Calculated density and elastic constant C13 for 9 crystals of space group I-42m. Method PET-MAD-S 1.6, program UPET. Mean atomic mass: taken from the formula, not computed.

```
crystal     mean atomic mass (u)  density (g/cm³)  C13 (GPa)
Cu2AgAsSe4                    78             5.69         52
BeAg2PbS4                     70             5.29         49
Cu2HgSbS4                     72             5.48         59
BeAg2GeS4                     53             4.47         51
Hg4Te3Se                     158             7.70         36
ScZn2CuS4                     46             3.77         66
BeAg2SnS4                     59             4.63         48
TiAg4Se4                      88             5.86         36
AlCd2AgSe4                    84             5.26         45
```

Down the group, elastic constant C13 does not change in one direction: BeAg2GeS4 51 GPa, BeAg2SnS4 48 GPa, BeAg2PbS4 49 GPa. Where the mean atomic mass is higher, the elastic constant C13 is mostly lower. Cu2AgAsSe4 vs BeAg2SnS4: the mean atomic mass of Cu2AgAsSe4 is higher (78 u vs 59 u), its elastic constant C13 higher (52 GPa vs 48 GPa). Contrary to the trend. 3 crystals contain copper. Their mean elastic constant C13 is 59 GPa, against 44 GPa for the rest.